Calculated volume per atom and band gap of crystals that contain oxygen

For 12 crystals that contain oxygen, the volume per atom and band gap were calculated with vdW-DF-C09 using SIESTA, and the results are given below. Unlike the other columns, the mean atomic mass is determined by the composition alone and does not come from the calculations.

```
crystal,structure,mean atomic mass (u),volume per atom (Å³),band gap (eV)
Al2O3,R-3c,20.39,8.706,5.86
Ba2TaAlO6,Fm-3m,57.86,12.636,3.57
Sr2TiSnO6,I4/m,43.78,12.603,2.88
HfAlGaMoO8,Cm,41.59,12.428,1.65
MgZnO2,P4/mmm,30.42,9.651,1.63
BaCu2O2,I4_1/amd,59.28,16.129,1.47
LiSbSO,R3m,44.19,16.124,1.47
VInSi2O8,I-4m2,29.16,10.240,1.11
Zn2CdO3,Cm,48.53,13.183,0.29
LaScTi2O6,Cm,37.56,11.915,0.00
CuO,wurtzite,39.77,11.099,0.00
VFeO4,Cmmm,28.46,9.172,0.00
```

In this table, the mean atomic mass does not follow the band gap in any clear way. Averaged over the 3 crystals that contain aluminium, the band gap is 3.69 eV. For the other crystals the average is 0.98 eV.